# Results for crystals of three elements: maximum atomic spin moments

The table lists the maximum atomic spin moments of 19 crystals of three elements, which I calculated with TPSS in VASP 6.6.1. All structures come from an earlier relaxation with PBEsol. The mean atomic mass is taken from the formula and is not an output of the calculations.

```
crystal,mean atomic mass (u),max. spin moment of an atom (μB)
DyPtBi (half-Heusler),188.9,4.6
CoHgO2 (R3m),72.9,1.0
InFeCo2 (Heusler),72.1,2.8
SmLuCl6 (P-6),67.3,4.9
CsRe2O6 (Fd-3m),66.8,0.9
ZrFe6Ge6 (P6/mmm),66.3,1.8
BiFeO3 (R3c),62.6,2.9
BiFeO3 (cubic perovskite),62.6,2.4
Co2NiCu2 (Immm),60.7,1.6
FeCo2Ni (Pmm2),58.1,2.5
MnFeNi6 (P4/mmm),57.9,3.3
Fe7Co4Ni3 (Pm),57.3,2.6
YCo4B (P6/mmm),55.9,1.6
Mn2SeS (P3m1),55.2,4.4
ZrFe6Si6 (P6/mmm),45.8,1.3
CdCo3O4 (Pm-3m),44.2,2.6
Cr4AlN3 (P6_3/mmc),34.6,2.3
MnCr2O4 (spinel),31.8,4.4
FeHO2 (Pmn2_1),22.2,0.9
```

For YCo4B the mean atomic mass is 55.9 u and the maximum atomic spin moment 1.6 μB. For Mn2SeS the mean atomic mass is similar at 55.2 u, but the maximum atomic spin moment is clearly different at 4.4 μB. Across these crystals, the maximum atomic spin moment shows no clear dependence on the mean atomic mass. The 3 crystals that contain manganese have a mean maximum atomic spin moment of 4.0 μB, the others one of 2.3 μB.